### Table of volume per atom and density for crystals of space group P3m1

We calculate the volume per atom and density of 9 crystals of space group P3m1 with rev-vdW-DF2, using VASP, and collect the results in the table below. The mean atomic mass is not a calculated result. It follows from the formula.

```
crystal     volume per atom (Å³)  mean atomic mass (u)  density (g/cm³)
ZrHfTeSe3                  26.18                105.70             6.71
W4Te3Se5                   22.51                126.08             9.30
SnPb3I8                    41.97                146.29             5.79
Mn2PCl                     20.02                 44.08             3.66
GaH2N                      10.43                 21.44             3.41
WMoTe4                     25.40                131.70             8.61
ScInGe2Te5                 29.01                104.78             6.00
Hf2WSiO8                   25.71                 58.07             3.75
FeSnN2                     13.14                 50.64             6.40
```

At the top of the range for volume per atom stands SnPb3I8 with 41.97 Å³. At the bottom stands GaH2N with 10.43 Å³. Most crystals that have a larger volume per atom also show a higher mean atomic mass.

Compare ScInGe2Te5 with WMoTe4: ScInGe2Te5 has the larger volume per atom, 29.01 Å³ against 25.40 Å³, while its mean atomic mass of 104.78 u is lower than the 131.70 u of WMoTe4. WMoTe4 and Hf2WSiO8 have nearly the same volume per atom (25.40 Å³ and 25.71 Å³), but clearly different mean atomic masses (131.70 u and 58.07 u).